For 13 crystals of space group R3m that contain carbon, the lattice parameter c, Fermi velocity and density have been calculated with HSE06, using the unnamed plane-wave code. The results are collected in the table below.

| crystal | c (Å) | mean Fermi velocity (×10⁵ m/s) | density (g/cm³) |
|---|---|---|---|
| Hf2InC | 22.3740 | 7.670 | 11.37 |
| ZrNbCN | 15.7068 | 7.590 | 7.57 |
| Nb2GaC | 20.5975 | 5.727 | 7.79 |
| Ta2GaC | 20.6106 | 6.434 | 13.03 |
| V2GaC | 19.3681 | 4.227 | 6.61 |
| TiVCN | 14.4906 | 5.748 | 5.72 |
| TiTaCN | 15.1017 | 7.874 | 10.31 |
| HfTaCN | 15.6267 | 8.822 | 14.08 |
| TaNbCN | 15.4212 | 9.805 | 11.45 |
| HfTiCN | 15.3123 | 8.286 | 9.64 |
| ZrTiCN | 15.3950 | 8.264 | 6.22 |
| TaMoCN | 15.3488 | 7.267 | 11.81 |
| ZrHfCN | 15.9696 | 9.920 | 10.05 |

At the upper end of the range, Hf2InC reaches a lattice parameter c of 22.3740 Å. At the lower end stands TiVCN, with 14.4906 Å. No clear relation between density and lattice parameter c is apparent in this table.